## Calculated lattice parameter b, lattice parameter a, density of states near the Fermi level and density for crystals of space group Pmm2 that contain carbon

Entries: 12 crystals of space group Pmm2 that contain carbon. Columns: lattice parameter b, lattice parameter a, density of states near the Fermi level and density, as calculated with LDA in VASP.

```
crystal	b (Å)	a (Å)	DOS within 0.2 eV of the Fermi level (states/eV per atom)	density (g/cm³)
NbVCN	4.210	3.484	0.50	6.322
Ta2SiC	3.019	2.875	0.56	11.913
VWC2	2.839	2.746	0.70	11.237
W2SiC	2.957	2.836	0.49	13.253
NbCrSiC	2.726	2.693	0.66	6.493
HfSiC2	3.025	2.618	0.36	7.975
Si3Sn4C	4.096	3.940	0.17	5.032
Si3GeC4	2.817	2.576	0.18	3.895
NbMoSiC	2.845	2.826	0.46	7.226
NbWSiC	2.852	2.833	0.44	9.940
TaNbSiC	3.016	2.864	0.57	9.290
TaSiC2	2.855	2.571	0.36	8.597
```

- NbVCN has the largest lattice parameter b (4.210 Å), NbCrSiC the smallest (2.726 Å).
- In most cases a larger lattice parameter a comes with a larger lattice parameter b.
- NbWSiC and HfSiC2 run against this: NbWSiC has the larger lattice parameter a (2.833 Å against 2.618 Å), yet its lattice parameter b is smaller, 2.852 Å against 3.025 Å.
- Replacing one element by the next one down its group raises the lattice parameter b at every step: NbCrSiC 2.726 Å, NbMoSiC 2.845 Å, NbWSiC 2.852 Å.

With LDA, volumes usually come out slightly too small and densities slightly too large. Some of these crystals exist only on paper, and the calculations do not tell which of them can be made.